The table below lists 10 crystals of space group Im-3m that contain silver with their bulk modulus, mean nearest-neighbour distance and shear modulus, all calculated with PBEsol in VASP.

```
crystal,bulk modulus (GPa),mean nearest-neighbour distance (Å),shear modulus (GPa)
Ta7Ag,203.14,2.829,65
Y3ScAg4,78.58,3.061,29
Mg4TlAg3,64.05,2.906,22
Mg3CdAg4,79.35,2.848,29
Sc4CuAg3,92.98,2.898,33
Sc4AgRh3,136.53,2.800,35
Sc4Cu3Ag,96.05,2.825,40
Sc4Ag3Rh,105.58,2.884,39
Mg4Tl3Ag,45.76,3.052,7
YSc3Ag4,86.42,2.976,32
```

The bulk modulus ranges from 45.76 GPa for Mg4Tl3Ag up to 203.14 GPa for Ta7Ag. There is a tendency for the bulk modulus to be higher where the shear modulus is higher. Sc4Cu3Ag has a higher shear modulus than Sc4AgRh3 (40 GPa vs. 35 GPa), yet the bulk modulus of Sc4Cu3Ag is lower: 96.05 GPa vs. 136.53 GPa. The 3 crystals that contain magnesium have a mean bulk modulus of 63.05 GPa, against 114.18 GPa for the rest.